**Crystals of space group Cc: volume per atom, minimum direct gap and effective electron mass**

The following table covers 9 crystals of space group Cc and gives their volume per atom, minimum direct gap and effective electron mass as calculated with PBEsol in Quantum ESPRESSO.

```
crystal,volume per atom (Å³),minimum direct gap (eV),electron mass (mₑ)
BaGa2O4,15.7,3.0,0.362
Si3Ge3N8,11.5,3.4,0.383
Si2GeN4,10.2,3.5,0.512
AlInO3,14.9,2.5,0.385
Ga2S3,21.2,1.8,0.229
In2S3,25.3,1.5,0.193
GaAuO3,11.8,1.4,1.663
ZnSiAsP,19.9,1.0,0.342
AlGaInN3,12.2,1.7,0.160
```

The effective electron mass and the volume per atom mostly move in opposite directions across the table. Compare ZnSiAsP and AlGaInN3. The effective electron mass of ZnSiAsP is larger, 0.342 mₑ against 0.160 mₑ, yet its volume per atom of 19.9 Å³ is larger than the 12.2 Å³ of AlGaInN3. The mean volume per atom is 11.3 Å³ over the 3 crystals that contain nitrogen and 18.1 Å³ over the others.